Here we collect calculated values of the maximum gap near the Fermi level, substitution energy and distance to the site's neighbours for 10 point defects in crystals that contain zirconium. Every value comes from PBEsol calculations run in VASP.

| crystal | crystal structure | defect | max. gap near the Fermi level (eV) | substitution energy (eV) | mean distance to neighbours (Å) |
|---|---|---|---|---|---|
| Sr2ZrSnO6 | I4/m | Ba-doped, cell of 30 atoms | 4.1 | 0.21 | 2.799 |
| Zr3HfS8 | Pm | Ta-doped, cell of 24 atoms | 0.7 | 2.21 | 2.525 |
| ZrHfO4 | Pc | S-doped, cell of 24 atoms | 3.2 | 4.72 | 2.449 |
| Zr3Si3N8 | R3 | Ge-doped, cell of 28 atoms | 0.5 | 6.43 | 2.376 |
| Zr2SiGeO8 | I-4 | Ta-doped, cell of 24 atoms | 3.4 | 3.42 | 2.157 |
| Ba2ZrHfO6 | P4/mmm | In-doped, cell of 40 atoms | 3.3 | 8.07 | 2.149 |
| ZrO2 | Pca2_1 | Nb-doped, cell of 24 atoms | 3.1 | 3.28 | 2.108 |
| ZrHf3O8 | Pmm2 | In-doped, cell of 24 atoms | 3.9 | 8.26 | 2.102 |
| Zr3HfO8 | I-42m | Ta-doped, cell of 24 atoms | 3.9 | 3.44 | 2.003 |
| ZrTiO4 | C2/m | Nb-doped, cell of 36 atoms | 2.8 | 1.51 | 1.985 |

In this table there is no clear relation between the distance to the site's neighbours and the substitution energy.

The defects are neutral, and their energies refer to atoms exchanged with the pure elements.